Below are calculated values of lattice thermal conductivity at 300 K and band gap for 12 crystals of space group P3m1 that contain selenium. The calculations used r2SCAN in the unnamed plane-wave code.

```
crystal      lattice thermal conductivity at 300 K (W/(m K))  band gap (eV)
Zn3Hg3Se2S4                                              1.3           0.63
Cd3HgSe4                                                 1.9           0.48
Zn2Cd2Te3Se                                              2.4           0.65
Cd6Te3Se2S                                               3.4           0.57
InCuSe2                                                  3.9           0.00
ZnCd2Se3                                                 4.9           1.12
Cd3Se2S                                                  6.1           1.12
Mg2ZnCdSe4                                               6.6           1.88
Zn6Te3Se2S                                               7.4           0.95
MgZn3Te2Se2                                              7.8           0.98
Mg3Zn3Se2S4                                             11.7           2.34
MgZn3SeS3                                               13.4           2.24
```

A larger band gap usually goes with a higher lattice thermal conductivity at 300 K here. This is a tendency, not a strict rule. Compare Zn3Hg3Se2S4 with InCuSe2. The band gap of Zn3Hg3Se2S4 is larger, at 0.63 eV versus 0.00 eV. Its lattice thermal conductivity at 300 K, at 1.3 W/(m K) versus 3.9 W/(m K), is lower all the same. ZnCd2Se3 too goes against the tendency when set beside Zn6Te3Se2S. It has the larger band gap of the two, 1.12 eV compared with 0.95 eV for Zn6Te3Se2S. Its lattice thermal conductivity at 300 K, 4.9 W/(m K), is lower than the 7.4 W/(m K) found for Zn6Te3Se2S. Mg3Zn3Se2S4 has the largest band gap in the table, at 2.34 eV. InCuSe2 has the smallest, at 0.00 eV. Split the table into the 4 crystals that contain magnesium and the rest. The mean band gap is 1.86 eV for the first group and 0.69 eV for the second.